## Poisson's ratio, refractive index and elastic constant C12 of crystals with the rock-salt structure

The table lists the Poisson's ratio, refractive index and elastic constant C12 of 19 crystals with the rock-salt structure. All values were calculated with PBE in VASP.

```json
[
  {"crystal": "MgS", "Poisson's ratio": 0.2167, "long-wavelength refractive index": 2.32, "C12 (GPa)": 41.88},
  {"crystal": "SrSe", "Poisson's ratio": 0.2304, "long-wavelength refractive index": 2.28, "C12 (GPa)": 15.20},
  {"crystal": "CaO", "Poisson's ratio": 0.2126, "long-wavelength refractive index": 1.94, "C12 (GPa)": 56.94},
  {"crystal": "CaTe", "Poisson's ratio": 0.2379, "long-wavelength refractive index": 2.57, "C12 (GPa)": 14.41},
  {"crystal": "LiH", "Poisson's ratio": 0.0756, "long-wavelength refractive index": 2.10, "C12 (GPa)": 12.62},
  {"crystal": "NaH", "Poisson's ratio": 0.1743, "long-wavelength refractive index": 1.77, "C12 (GPa)": 13.09},
  {"crystal": "MgO", "Poisson's ratio": 0.1884, "long-wavelength refractive index": 1.78, "C12 (GPa)": 91.09},
  {"crystal": "GaN", "Poisson's ratio": 0.2259, "long-wavelength refractive index": 2.92, "C12 (GPa)": 155.12},
  {"crystal": "SrO", "Poisson's ratio": 0.2304, "long-wavelength refractive index": 1.95, "C12 (GPa)": 46.64},
  {"crystal": "AlN", "Poisson's ratio": 0.1676, "long-wavelength refractive index": 2.28, "C12 (GPa)": 166.60},
  {"crystal": "MgSe", "Poisson's ratio": 0.2222, "long-wavelength refractive index": 2.56, "C12 (GPa)": 34.16},
  {"crystal": "RbH", "Poisson's ratio": 0.2008, "long-wavelength refractive index": 1.67, "C12 (GPa)": 5.04},
  {"crystal": "CaS", "Poisson's ratio": 0.2188, "long-wavelength refractive index": 2.23, "C12 (GPa)": 23.61},
  {"crystal": "AgCl", "Poisson's ratio": 0.4239, "long-wavelength refractive index": 2.22, "C12 (GPa)": 37.05},
  {"crystal": "AgBr", "Poisson's ratio": 0.3968, "long-wavelength refractive index": 2.42, "C12 (GPa)": 31.82},
  {"crystal": "SrS", "Poisson's ratio": 0.2275, "long-wavelength refractive index": 2.16, "C12 (GPa)": 18.88},
  {"crystal": "LiI", "Poisson's ratio": 0.2422, "long-wavelength refractive index": 2.03, "C12 (GPa)": 13.20},
  {"crystal": "SrTe", "Poisson's ratio": 0.2414, "long-wavelength refractive index": 2.44, "C12 (GPa)": 11.00},
  {"crystal": "LiBr", "Poisson's ratio": 0.2402, "long-wavelength refractive index": 1.85, "C12 (GPa)": 17.43}
]
```

AlN came out with the highest elastic constant C12 (166.60 GPa), while RbH had the lowest (5.04 GPa). No clear connection between the elastic constant C12 and the refractive index appeared in these data. Along MgS 41.88 GPa, CaS 23.61 GPa, SrS 18.88 GPa, one element moved down its group while the others stayed the same, and each step lowered the elastic constant C12.